Calculated Debye temperature, Poisson's ratio and density for crystals of three elements

Below you'll find Debye temperature, Poisson's ratio and density for 10 crystals of three elements. These are calculated values. I used UPET with PET-OMAD-S.

| crystal | structure | elastic Debye temperature (K) | Poisson's ratio | density (g/cm³) |
|---|---|---|---|---|
| ZrTaCu2 | P-6m2 | 171 | 0.4395 | 10.460 |
| Cu3Au2Sn | C2 | 194 | 0.4055 | 12.955 |
| BaPbF4 | P4/mmm | 215 | 0.3683 | 6.386 |
| MgCd3Te4 | P-43m | 156 | 0.3577 | 5.319 |
| MgSn2Br6 | P-31m | 168 | 0.3464 | 4.465 |
| InRuPb | Imma | 219 | 0.3408 | 10.638 |
| Nb3CN2 | C2/m | 604 | 0.3011 | 8.223 |
| Zn4BeS5 | I-4m2 | 393 | 0.2919 | 3.942 |
| InB3P4 | P-4m2 | 588 | 0.2556 | 3.947 |
| Ca2AlSb | Amm2 | 284 | 0.2556 | 3.434 |

Density and Poisson's ratio tend to go together. Where the density is higher, the Poisson's ratio is usually higher too. It doesn't hold for every pair. InRuPb has a density of 10.638 g/cm³ and BaPbF4 one of 6.386 g/cm³. Still, the Poisson's ratio of InRuPb (0.3408) is lower than that of BaPbF4 (0.3683).